### Films that contain strontium and their surface energy and electron affinity

For 7 films that contain strontium, the surface energy and electron affinity were calculated with r2SCAN+rVV10. The program used was the unnamed code. The table below shows the results.

| crystal | crystal structure | film | surface energy (J/m²) | electron affinity (eV) |
|---|---|---|---|---|
| SrCaCu2P2(11-20) | P-3m1 | 6.0 Å | 1.3 | 3.30 |
| SrTa2O6(11-20) | P-31m | 10.6 Å | 1.2 | 3.34 |
| BaSrCa2Sb2O(100) | I4mm | 9.6 Å | 1.0 | 2.20 |
| SrNiO3(10-10) | P6_3mc | 13.9 Å | 0.9 | 2.89 |
| Sr2FeO3(010) | Immm | 7.6 Å | 1.2 | 1.74 |
| SrW2O6(010) | C2/m | 8.8 Å | 1.2 | 4.23 |
| SrAlGaSe4(101) | P4/nbm | 12.0 Å | 0.7 | 3.70 |

SrW2O6(010) has the largest electron affinity, 4.23 eV. Sr2FeO3(010) has the smallest, 1.74 eV. The surface energy does not follow the electron affinity in any clear way for these crystals.